### Table of calculated surface energy and work function for films with (100) faces

For 14 films with (100) faces, the surface energy and work function were calculated with PBEsol. The calculations were performed with VASP 6.6.1, and the results are collected in the table.

| crystal | crystal structure | film | surface energy (J/m²) | work function (eV) |
|---|---|---|---|---|
| HfPtGe2(100) | Pmn2_1 | 5.7 Å | 1.5 | 4.448 |
| ZrGeTe(100) | P4/nmm | 15.5 Å | 1.3 | 4.194 |
| AlCuRu2(100) | Pmn2_1 | 8.6 Å | 1.9 | 4.928 |
| V3B2(100) | P4/mbm | 11.4 Å | 4.3 | 4.186 |
| TaNbP2(100) | Imm2 | 8.3 Å | 3.1 | 4.697 |
| HfTi5N6(100) | C2/m | 13.6 Å | 2.9 | 3.214 |
| CoAgSn2(100) | Pmn2_1 | 3.9 Å | 0.8 | 4.041 |
| TiNi4W(100) | C2/m | 7.7 Å | 2.9 | 4.983 |
| TiVO4(100) | Pmn2_1 | 7.4 Å | 0.4 | 4.744 |
| NbW(100) | Cmmm | 11.2 Å | 3.7 | 3.991 |
| NbPSe(100) | Immm | 3.4 Å | 1.0 | 4.346 |
| Nb2AsP(100) | Pmm2 | 8.4 Å | 2.6 | 4.653 |
| Ca2Sb(100) | I4/mmm | 9.4 Å | 0.7 | 2.846 |
| SrPtGe3(100) | I4mm | 4.5 Å | 0.9 | 4.048 |

For the crystals in the table, the surface energy gives no clear indication of the work function. The surface energy is highest for V3B2(100) (4.3 J/m²) and lowest for TiVO4(100) (0.4 J/m²).